**Change in volume per atom, distance to the site's neighbours, maximum gap near the Fermi level and substitution energy of point defects in crystals that contain selenium**

The table lists the change in volume per atom, distance to the site's neighbours, maximum gap near the Fermi level and substitution energy of 11 point defects in crystals that contain selenium. All values were calculated with PBE in Quantum ESPRESSO.

```
crystal   crystal structure                      defect  change in volume (%)  mean distance to neighbours (Å)  max. gap near the Fermi level (eV)  substitution energy (eV)
Pb6Te5Se               C2/m   P-doped, cell of 24 atoms                 -2.99                           2.9848                                 0.5                     1.506
Cd6Se5S                  Cm  Te-doped, cell of 36 atoms                  1.17                           2.8245                                 0.5                     0.444
PbSe              rock salt  Bi-doped, cell of 32 atoms                 -0.28                           3.0339                                 0.3                     0.870
Li2Se          antifluorite  Cl-doped, cell of 48 atoms                  0.21                           2.7445                                 2.8                     1.297
Cd2SeS                 P3m1  Cl-doped, cell of 36 atoms                  2.11                           2.8760                                 0.6                     0.280
Cd4Te3Se               P3m1   P-doped, cell of 32 atoms                 -2.19                           2.5393                                 0.4                     1.487
Sn5Se3S2               C2/m  Sb-doped, cell of 30 atoms                  2.54                           3.0551                                 0.4                     1.268
ZnCdSe2                 R3m  In-doped, cell of 28 atoms                  3.03                           2.7449                                 0.4                     0.840
Zn6SeS5                P3m1   B-doped, cell of 36 atoms                 -1.77                           1.9840                                 1.2                     3.386
Pb2SeS                 R-3m  Cl-doped, cell of 28 atoms                  1.27                           3.1873                                 0.5                    -0.251
Cd4Se3S               P-43m  Cl-doped, cell of 32 atoms                  2.18                           2.8779                                 0.6                     0.130
```

Substitution energy and change in volume per atom mostly run in opposite directions. A higher substitution energy usually comes with a smaller change in volume per atom. In-doped ZnCdSe2 and Cl-doped Pb2SeS go against this trend. The substitution energy of In-doped ZnCdSe2 is higher (0.840 eV against -0.251 eV). Yet its change in volume per atom is larger: 3.03 % against 1.27 %. B-doped Zn6SeS5 has the highest substitution energy, 3.386 eV. Cl-doped Pb2SeS has the lowest substitution energy, -0.251 eV.